Table of mean nearest-neighbour distance and basal-plane phonon-limited resistivity at 300 K for crystals of space group P6_3/mmc that contain nitrogen

Mean nearest-neighbour distance and basal-plane phonon-limited resistivity at 300 K, calculated with r2SCAN in the unnamed plane-wave code, for 6 crystals of space group P6_3/mmc that contain nitrogen. Values are below.

```
crystal  mean nearest-neighbour distance (Å)  basal-plane phonon-limited resistivity at 300 K (μΩ cm)
Hf2AlN                                  2.41                                                    16.78
Hf2InN                                  2.45                                                    22.18
Zr2InN                                  2.49                                                    29.36
Ti3GaN2                                 2.19                                                    82.75
Ti3InN2                                 2.23                                                    85.64
Ti2InN                                  2.31                                                    33.24
```

Largest value of mean nearest-neighbour distance is for Zr2InN (2.49 Å). Smallest is for Ti3GaN2 (2.19 Å). Mean nearest-neighbour distance and basal-plane phonon-limited resistivity at 300 K tend to move in opposite directions here. There are exceptions. Not all pairs follow. For Zr2InN, mean nearest-neighbour distance is 2.49 Å and basal-plane phonon-limited resistivity at 300 K is 29.36 μΩ cm. For Hf2AlN, mean nearest-neighbour distance is 2.41 Å and basal-plane phonon-limited resistivity at 300 K is 16.78 μΩ cm. So the larger mean nearest-neighbour distance comes with the higher basal-plane phonon-limited resistivity at 300 K here. Series with one element swapped down its group: Ti2InN 2.31 Å, Zr2InN 2.49 Å, Hf2InN 2.45 Å. Mean nearest-neighbour distance has no consistent trend.